Listed are 7 crystals of space group R3m that contain tellurium together with their band gaps. The numbers come from calculations with PBE, run in VASP. Structures were relaxed with LDA first, and the properties were then calculated on those fixed structures with a different method. Keep in mind that the mean atomic mass is simply worked out from the formula and is not an output of the calculations.

| crystal | band gap (eV) | mean atomic mass (u) |
|---|---|---|
| GePbTe2 | 0.5 | 133.76 |
| ZnNiTe2 | 0.0 | 94.82 |
| Mg3Zn5Te6Se2 | 0.9 | 82.71 |
| MnZnTe2 | 0.0 | 93.88 |
| Mg3Cd5Te6Se2 | 0.7 | 97.41 |
| Mg3Hg5Te6Se2 | 0.0 | 124.96 |
| GeSnTe2 | 0.2 | 111.63 |

In Mg3Zn5Te6Se2 0.9 eV, Mg3Cd5Te6Se2 0.7 eV, Mg3Hg5Te6Se2 0.0 eV, a single element moves down its group from one entry to the next, and each step brings a drop in the band gap. If you sort the entries by band gap, the mean atomic mass does not follow any clear pattern. Averaged over the 3 crystals that contain selenium, the band gap is 0.5 eV, compared with 0.2 eV for the rest. As a rule, measured band gaps are larger than those obtained with PBE.